For 9 films that contain zirconium, the minimum direct gap, ionisation energy, surface energy and electron affinity were calculated with PBEsol. The calculations were run in CP2K 2026.2, and the results are collected in the table below.

| crystal | crystal structure | film | minimum direct gap (eV) | ionisation energy (eV) | surface energy (J/m²) | electron affinity (eV) |
|---|---|---|---|---|---|---|
| ZrSiO4(001) | I4_1/a | 10.5 Å | 4.1 | 7.570 | 1.1 | 3.5 |
| BaSrZr2O6(100) | I-42m | 11.6 Å | 3.6 | 5.952 | 1.2 | 2.5 |
| ZrTiO4(100) | I-4m2 | 7.8 Å | 3.3 | 6.800 | 0.7 | 3.8 |
| ZrGeO4(001) | I4_1/a | 5.3 Å | 3.6 | 7.435 | 1.1 | 4.0 |
| ZrHfO4(010) | Pc | 15.1 Å | 3.6 | 7.138 | 1.9 | 3.6 |
| ZrSiN2F2(010) | Fdd2 | 7.4 Å | 2.7 | 6.079 | 1.0 | 3.4 |
| BaSrZrTiO6(100) | I-4 | 8.6 Å | 2.9 | 6.095 | 1.2 | 3.3 |
| ZrCu2WO6(11-20) | R-3 | 10.4 Å | 1.0 | 5.783 | 0.9 | 4.8 |
| ZrNF(001) | P2_1/c | 10.6 Å | 1.8 | 3.108 | 2.1 | 1.3 |

The electron affinity ranges from 1.3 eV for ZrNF(001) to 4.8 eV for ZrCu2WO6(11-20). A higher surface energy usually goes together with a smaller electron affinity in this table. The tendency does not hold for ZrHfO4(010) and ZrSiN2F2(010): ZrHfO4(010) has the higher surface energy, 1.9 J/m² against 1.0 J/m², but a larger electron affinity, 3.6 eV against 3.4 eV.